For 11 point defects in crystals that contain antimony I computed the density of states near the Fermi level and distance to the site's neighbours with PBEsol in VASP, and the results are collected in the table below.

```
crystal,crystal structure,defect,DOS within 0.4 eV of the Fermi level (states/eV per atom),mean distance to neighbours (Å)
Ga3Sb2As,P3m1,"S-doped, cell of 24 atoms",0.125,2.494
AlAgSb4O12,P2/m,12.5% Sn,0.126,2.072
Ga4Sb3P,P-43m,"Pb-doped, cell of 32 atoms",0.129,2.846
Al2GaBSb4,P3m1,"Ge-doped, cell of 32 atoms",0.137,2.665
GaInSbP,P3m1,11.1% Sn,0.225,2.696
GeSb2Te2Se2,R-3m,"As-doped, cell of 28 atoms",0.329,2.871
Cu3SbSe4,I-42m,"Zn-doped, cell of 32 atoms",0.381,2.455
MnCuSb,I-4m2,"Ge-doped, cell of 24 atoms",0.384,2.499
Hf6NiSb2,P-62m,16.7% Bi,0.624,2.985
La4Sb3,I-43d,8.33% Pb,0.899,3.350
La5Sb3,P6_3/mcm,"Bi-doped, cell of 32 atoms",1.040,3.389
```

There is a general tendency for the density of states near the Fermi level to be higher where the distance to the site's neighbours is larger, with some exceptions. The trend breaks for Pb-doped Ga4Sb3P relative to Zn-doped Cu3SbSe4, where a larger distance to the site's neighbours (2.846 Å rather than 2.455 Å) comes with a density of states near the Fermi level that is lower, namely 0.129 states/eV per atom rather than 0.381 states/eV per atom. The distance to the site's neighbours is largest for Bi-doped La5Sb3, at 3.389 Å, and smallest for AlAgSb4O12 with 12.5% Sn, at 2.072 Å.